Comparing band gap, ionisation energy and electron affinity among sheets that contain sulfur

The table summarizes MS2 results from GPAW 26.7.0 for the band gap, ionisation energy and electron affinity of 7 sheets that contain sulfur. We used crystal structures relaxed earlier with r2SCAN.

```
crystal     band gap (eV)  ionisation energy (eV)  electron affinity (eV)
WSeS                  1.7                     5.5                   3.866
VSeS                  0.5                     6.0                   5.522
MoSeS                 1.5                     5.8                   4.284
Ga8Te2Se5S            2.2                     5.9                   3.698
Ga8Se5S3              2.5                     6.2                   3.663
Hf2TeSeS2             0.6                     5.6                   4.953
HfSeS                 1.1                     6.1                   5.027
```

There is a general trend for the band gap to be smaller where the electron affinity is larger. Still, there are departures from the trend, such as HfSeS and Hf2TeSeS2. Here HfSeS has the larger electron affinity, at 5.027 eV against 4.953 eV, while its band gap is larger, at 1.1 eV against 0.6 eV. Of all entries, VSeS shows the largest electron affinity, 5.522 eV, and Ga8Se5S3 the smallest, 3.663 eV.